For this report I calculated the minimum direct gap, ionisation energy and electron affinity of 6 films that contain phosphorus with RPBE+D3, using VASP 6.6.1, and the results are collected in the table. The atomic positions and cell shapes come from a relaxation that I had done before with PBE.

<table>
<tr><th>crystal</th><th>crystal structure</th><th>film</th><th>minimum direct gap (eV)</th><th>ionisation energy (eV)</th><th>electron affinity (eV)</th></tr>
<tr><td>K4BeAsP(11-20)</td><td>R3m</td><td>11.3 Å</td><td>0.58</td><td>2.6</td><td>2.031</td></tr>
<tr><td>Al3In3Sb2AsP3(10-10)</td><td>P31m</td><td>18.9 Å</td><td>0.70</td><td>4.4</td><td>3.889</td></tr>
<tr><td>AlIn2As2P(010)</td><td>Cm</td><td>8.4 Å</td><td>1.33</td><td>5.1</td><td>3.795</td></tr>
<tr><td>Li3PSe4(100)</td><td>I-42m</td><td>6.0 Å</td><td>2.01</td><td>5.1</td><td>3.179</td></tr>
<tr><td>AlInAsP(11-20)</td><td>R3m</td><td>8.2 Å</td><td>1.55</td><td>5.2</td><td>3.820</td></tr>
<tr><td>Al3AsP2(11-20)</td><td>P3m1</td><td>7.9 Å</td><td>1.51</td><td>5.5</td><td>4.189</td></tr>
</table>

- The minimum direct gap ranges from 0.58 eV for K4BeAsP(11-20) to 2.01 eV for Li3PSe4(100).
- Crystals with a higher ionisation energy mostly have a larger minimum direct gap as well, though this is a tendency and not a strict rule.
- An example that breaks the pattern is Al3AsP2(11-20) compared with Li3PSe4(100). Its ionisation energy (5.5 eV) is higher than that of Li3PSe4(100) (5.1 eV), and still its minimum direct gap (1.51 eV) is smaller than the 2.01 eV of Li3PSe4(100).